### Crystals of space group I422: maximum zone-centre phonon frequency without LO shift, minimum optical phonon frequency and formation energy

What we had here were 17 crystals of space group I422, and for each of them we calculated the maximum zone-centre phonon frequency without LO shift, minimum optical phonon frequency and formation energy with MACE-MPA-0, using MACE 0.3.16.

| crystal | max. phonon at Γ, no LO shift (cm⁻¹) | min. optical phonon at Γ (cm⁻¹) | formation energy (eV/atom) |
|---|---|---|---|
| SrCaO4 | 806.63 | 155.6 | -1.9493 |
| BaSrO4 | 803.89 | 102.6 | -1.8574 |
| SrMgO4 | 790.93 | -97.0 | -1.6265 |
| KLiSn4Br10 | 178.43 | -150.9 | -1.1062 |
| KLiSn4I10 | 140.36 | -163.9 | -0.8092 |
| Al4CuIr | 344.96 | 133.0 | -0.4678 |
| Zr4CoAu | 208.39 | 56.1 | -0.2841 |
| GaIn3Te4 | 180.86 | -30.5 | -0.2778 |
| Cr4BC | 633.00 | -276.1 | -0.2088 |
| Ta4NiRu | 227.08 | 49.6 | -0.1995 |
| Zr4CoCu | 196.96 | 70.5 | -0.1751 |
| Zr4CoAg | 207.62 | 39.6 | -0.0593 |
| In4NiAg | 165.58 | 50.5 | -0.0355 |
| AgAuPb4 | 116.46 | 34.3 | -0.0351 |
| AuRhBi4 | 99.16 | 19.0 | -0.0349 |
| In4CuAg | 160.33 | 50.5 | -0.0043 |
| NiAuPb4 | 110.82 | 11.7 | 0.0445 |

When we lined up formation energy against maximum zone-centre phonon frequency without LO shift, the crystals with a higher formation energy mostly had a lower maximum zone-centre phonon frequency without LO shift, though not in every case. Zr4CoAg and KLiSn4I10 were among the cases that broke the trend. With -0.0593 eV/atom, Zr4CoAg had a formation energy that was higher than the -0.8092 eV/atom of KLiSn4I10, and still its maximum zone-centre phonon frequency without LO shift of 207.62 cm⁻¹ was higher than the 140.36 cm⁻¹ of KLiSn4I10.

Along Zr4CoCu -0.1751 eV/atom, Zr4CoAg -0.0593 eV/atom, Zr4CoAu -0.2841 eV/atom, where one element moved down a group, the formation energy changed direction along the way. Among the 3 crystals that contain strontium, the average formation energy was -1.8111 eV/atom, against -0.2609 eV/atom among all the others. As we went through the phonon table, we read each negative frequency as an imaginary one. That pointed to a structure that was not stable in this form.